**Comparing films with (11-20) faces by surface energy, mean nearest-neighbour distance, electron affinity and band gap**

The following table holds results for 10 films with (11-20) faces, namely their surface energy, mean nearest-neighbour distance, electron affinity and band gap. These were computed with PBEsol in VASP 6.6.1.

| crystal | crystal structure | film | surface energy (J/m²) | mean nearest-neighbour distance (Å) | electron affinity (eV) | band gap (eV) |
|---|---|---|---|---|---|---|
| Ga4InAs2P3(11-20) | R3m | 6.0 Å | 0.8 | 2.38 | 4.90 | 0.305 |
| Al4InP5(11-20) | R3m | 5.9 Å | 0.9 | 2.36 | 5.12 | 0.447 |
| ZnSiSbAs(11-20) | R3m | 4.1 Å | 0.5 | 2.37 | 4.32 | 0.907 |
| InAlN2(11-20) | P3m1 | 8.3 Å | 1.5 | 1.92 | 4.35 | 1.013 |
| Pb2SeS(11-20) | R-3m | 8.5 Å | 0.4 | 2.76 | 3.53 | 1.138 |
| Al2AsP(11-20) | R3m | 7.9 Å | 0.9 | 2.36 | 4.41 | 1.157 |
| In4CdP4Se(11-20) | R3m | 8.4 Å | 0.6 | 2.52 | 4.09 | 1.207 |
| AlInP2(11-20) | P3m1 | 8.0 Å | 0.7 | 2.38 | 3.91 | 1.689 |
| Sc2AlGaN4(11-20) | P3m1 | 5.0 Å | 1.7 | 1.92 | 2.70 | 1.700 |
| TaNbAg2O6(11-20) | R-3 | 5.5 Å | 0.7 | 1.93 | 3.44 | 2.275 |

Across most of the table, the crystals with a higher surface energy are the ones with a smaller mean nearest-neighbour distance. ZnSiSbAs(11-20) and Ga4InAs2P3(11-20) are one counterexample. The surface energy of Ga4InAs2P3(11-20) (0.8 J/m²) is higher than that of ZnSiSbAs(11-20) (0.5 J/m²), but the mean nearest-neighbour distance of Ga4InAs2P3(11-20) (2.38 Å) is larger than that of ZnSiSbAs(11-20) (2.37 Å). If only the 5 crystals that contain aluminium are considered, the mean surface energy is 1.1 J/m². The remaining crystals give a mean of 0.6 J/m². The two ends of the surface energy column are Sc2AlGaN4(11-20), whose value of 1.7 J/m² is the highest, and Pb2SeS(11-20), whose value of 0.4 J/m² is the lowest.